We begin with a table of 8 crystals that contain aluminium. It shows the shear modulus and elastic constant C11 of each crystal, calculated in UPET with PET-OMAD-S.

| crystal | shear modulus (GPa) | C11 (GPa) |
|---|---|---|
| Al3In2As3P2 (R3m) | 32.4 | 115 |
| YAl3N4 (Pm-3m) | 159.3 | 377 |
| Al4SbAs2P (R3m) | 33.3 | 113 |
| ZnAl2Te4 (P-42m) | 20.5 | 54 |
| AlGaIn2P4 (P3m1) | 34.6 | 119 |
| AlAgPtRu (F-43m) | 53.7 | 233 |
| Ti2Al5W (P4/mmm) | 68.0 | 181 |
| Al2TeS2 (I4_1md) | 21.1 | 74 |

- Of the crystals in the table, YAl3N4 has the highest shear modulus, 159.3 GPa, and ZnAl2Te4 has the lowest, 20.5 GPa.
- When we compare elastic constant C11 and shear modulus, we find that the two tend to rise together: a higher elastic constant C11 mostly goes with a higher shear modulus.
- The trend does not hold for Al3In2As3P2 and Al4SbAs2P. Although the elastic constant C11 of Al3In2As3P2 is higher (115 GPa compared with 113 GPa), its shear modulus of 32.4 GPa is lower than the 33.3 GPa of Al4SbAs2P.

Calculations of this kind do not tell us whether all of these crystals can actually be made. Some of them exist only on paper.